Crystals that contain barium: calculated minimum direct gap and formation energy

Each of the 9 crystals that contain barium in the table was calculated with HSE06 in VASP 6.6.1, and the columns give the resulting minimum direct gap and formation energy.

| crystal | structure | minimum direct gap (eV) | formation energy (eV/atom) |
|---|---|---|---|
| Ba2AuAs | Heusler | 1.26 | -1.046 |
| Ba2MgAs2 | Cmc2_1 | 1.53 | -1.220 |
| BaTiS4 | C2/c | 2.49 | -1.456 |
| Ba2Ca2BiSbS | I4mm | 1.08 | -1.503 |
| BaS2 | Immm | 2.54 | -1.557 |
| Ba2ZrGeO6 | P4/mmm | 3.76 | -2.844 |
| BaTiO3 | P4mm | 3.83 | -3.280 |
| Ba3HfTi2O9 | P-3m1 | 3.83 | -3.366 |
| Ba3Zr2HfO9 | P-3m1 | 5.10 | -3.504 |

The formation energy ranges from -3.504 eV/atom for Ba3Zr2HfO9 to -1.046 eV/atom for Ba2AuAs. Where the minimum direct gap is larger, the formation energy is usually lower. Against this tendency, Ba2MgAs2 combines a larger minimum direct gap than Ba2Ca2BiSbS (1.53 eV against 1.08 eV) with a formation energy that is higher (-1.220 eV/atom against -1.503 eV/atom). For the 4 crystals that contain oxygen, the mean formation energy comes to -3.248 eV/atom. The remaining crystals average -1.356 eV/atom.

It is not clear from calculations of this kind whether all of these crystals can be made. Some are known only on paper.